# Calculated Fermi velocity, density of states near the Fermi level and mean nearest-neighbour distance for crystals that contain mercury

The Fermi velocity, density of states near the Fermi level and mean nearest-neighbour distance shown here were obtained from MS2 calculations in VASP for 10 crystals that contain mercury. The mean atomic mass was not calculated in the runs. It was worked out from the chemical formula.

```
crystal	mean Fermi velocity (×10⁵ m/s)	DOS within 0.2 eV of the Fermi level (states/eV per atom)	mean nearest-neighbour distance (Å)	mean atomic mass (u)
Li2MgHg (Heusler)	10.15	0.32	2.82	59.7
LiNdMgHg (F-43m)	1.30	2.09	3.15	94.0
NaNdMgHg (F-43m)	1.50	2.02	3.26	98.0
KNdMgHg (F-43m)	1.69	2.16	3.46	102.1
ZrCu2Hg (Heusler)	5.82	0.32	2.73	104.7
HgO (rock salt)	3.17	0.39	2.43	108.3
RbNdMgHg (F-43m)	1.74	2.18	3.55	113.7
YHg2 (P6/mmm)	6.03	0.59	2.96	163.4
LaHg2 (P6/mmm)	5.48	0.71	3.05	180.0
Hg2Pt (P4/mmm)	9.46	0.32	2.78	198.8
```

The series LiNdMgHg 2.09 states/eV per atom, NaNdMgHg 2.02 states/eV per atom, KNdMgHg 2.16 states/eV per atom, RbNdMgHg 2.18 states/eV per atom replaced one element by the member below it in the same group, yet the density of states near the Fermi level went up at some steps and down at others. Crystals with a larger mean nearest-neighbour distance tended to have a higher density of states near the Fermi level as well. An exception to this was Li2MgHg: its mean nearest-neighbour distance (2.82 Å) was larger than that of HgO (2.43 Å), but its density of states near the Fermi level (0.32 states/eV per atom) was lower than that of HgO (0.39 states/eV per atom). For the 4 crystals that contain neodymium, the mean density of states near the Fermi level came to 2.11 states/eV per atom, compared with 0.44 states/eV per atom for all the others.